# Table of net spin moment per atom and volume per atom for crystals that contain oxygen

The table below gives the net spin moment per atom and volume per atom of 11 crystals that contain oxygen, all calculated with PBE+U in VASP.

| crystal | structure | net moment per atom (μB) | volume per atom (Å³) |
|---|---|---|---|
| CsMnSn3O8 | Pc | 0.31 | 14.3 |
| KLuFe6O8 | R-3 | 0.00 | 12.3 |
| Cr2Fe2Sb2O9 | P2_1/c | 0.00 | 13.7 |
| LiMnMo2O8 | C2/c | 0.33 | 11.3 |
| K2Mn9O19 | C2/m | 0.90 | 11.9 |
| Ba2MnGe2O7 | P-42_1m | 0.00 | 17.2 |
| VMnCuO4 | Cmcm | 0.00 | 12.1 |
| Ba2YV3O8 | Cmmm | 0.43 | 13.6 |
| ScV4Cu3O12 | C2/m | 0.00 | 10.1 |
| Na4TiCrO6 | C2/c | 0.17 | 11.2 |
| CaMnCo4O8 | F-43m | 0.36 | 10.5 |

The volumes per atom of K2Mn9O19 and VMnCuO4, 11.9 Å³ and 12.1 Å³, are nearly equal, whereas their net spin moments per atom, 0.90 μB and 0.00 μB, are distinctly apart. Sorting the crystals by volume per atom leaves the net spin moment per atom without any clear pattern.